Point defects in crystals that contain gallium: change in volume per atom, substitution energy and maximum gap near the Fermi level

Calculated with r2SCAN+D3(BJ) in the unnamed plane-wave code: change in volume per atom, substitution energy and maximum gap near the Fermi level for 8 point defects in crystals that contain gallium.

| crystal | crystal structure | defect | change in volume (%) | substitution energy (eV) | max. gap near the Fermi level (eV) |
|---|---|---|---|---|---|
| GaS | P6_3/mmc | Al-doped, cell of 32 atoms | 0.07 | −0.529 | 1.9 |
| GaCd2AgTe4 | I-42m | Al-doped, cell of 32 atoms | 0.00 | −0.406 | 1.1 |
| GaN | zinc blende | V-doped, cell of 32 atoms | 0.50 | 0.144 | 1.8 |
| Ga3In3Te4Se2 | Cm | As-doped, cell of 36 atoms | −2.58 | 1.154 | 0.7 |
| Ga2O3 | C2/m | F-doped, cell of 30 atoms | 2.45 | 1.213 | 2.8 |
| Al3Ga5Se4S4 | P3m1 | P-doped, cell of 48 atoms | −0.31 | 2.115 | 0.7 |
| Y3Al2GaIn2N8 | Cm | Ca-doped, cell of 32 atoms | −0.32 | 2.368 | 1.8 |
| GaP | zinc blende | Re-doped, cell of 32 atoms | −0.24 | 2.377 | 0.9 |

Change in volume per atom tends to be larger where maximum gap near the Fermi level is larger. Ca-doped Y3Al2GaIn2N8 and Re-doped GaP go against this: Ca-doped Y3Al2GaIn2N8 has the larger maximum gap near the Fermi level (1.8 eV against 0.9 eV) but the smaller change in volume per atom (−0.32 % against −0.24 %). Change in volume per atom spans from −2.58 % for As-doped Ga3In3Te4Se2 to 2.45 % for F-doped Ga2O3.

The defect energies are for neutral defects, with atoms exchanged with the pure elements.